The density and volume per atom of crystals of space group P-3m1, calculated

Calculated values of density and volume per atom follow for 14 crystals of space group P-3m1. Method: MACE-MPA-0+D3(BJ). Program: MACE. Unlike the other columns, mean atomic mass follows from the formula alone.

| crystal | density (g/cm³) | mean atomic mass (u) | volume per atom (Å³) |
|---|---|---|---|
| SiGeO4 | 2.4 | 27 | 19.05 |
| Rb2LiFeF6 | 3.5 | 35 | 16.43 |
| Mg3ZnSi2O8 | 3.6 | 23 | 10.58 |
| TiSnS4 | 4.0 | 49 | 20.32 |
| BaHfN2O8 | 4.8 | 39 | 13.66 |
| NaCoO2 | 4.9 | 28 | 9.63 |
| GaInSe2 | 5.2 | 86 | 27.55 |
| AlGaCu2O4 | 5.6 | 36 | 10.59 |
| La2SO2 | 5.8 | 68 | 19.42 |
| BaSrMg4Bi4 | 6.0 | 116 | 32.14 |
| YScInN3 | 6.3 | 48 | 12.83 |
| ZrHf3Se8 | 7.2 | 105 | 24.05 |
| BiTe | 8.2 | 168 | 34.17 |
| Hf2SnO6 | 9.7 | 64 | 10.82 |

On the whole, the density is higher where the mean atomic mass is higher. GaInSe2 goes against this. Its mean atomic mass is higher than that of YScInN3 (86 u against 48 u), yet its density is lower (5.2 g/cm³ against 6.3 g/cm³).

More room per atom makes GaInSe2 less dense than YScInN3: 27.55 Å³, compared with 12.83 Å³. That outweighs the greater mean atomic mass of GaInSe2, since density is mean atomic mass divided by volume per atom. The same holds for BaSrMg4Bi4 compared with Hf2SnO6. The mean atomic mass of BaSrMg4Bi4, 116 u, is higher than the 64 u of Hf2SnO6, yet its density, 6.0 g/cm³, is lower than 9.7 g/cm³. Volume per atom explains it. For BaSrMg4Bi4 it is 32.14 Å³, for Hf2SnO6 only 10.82 Å³. Since density is mean atomic mass divided by this volume, BaSrMg4Bi4 ends up less dense even with its heavier atoms. Of the crystals listed, Hf2SnO6 has the highest density (9.7 g/cm³). The lowest belongs to SiGeO4 (2.4 g/cm³).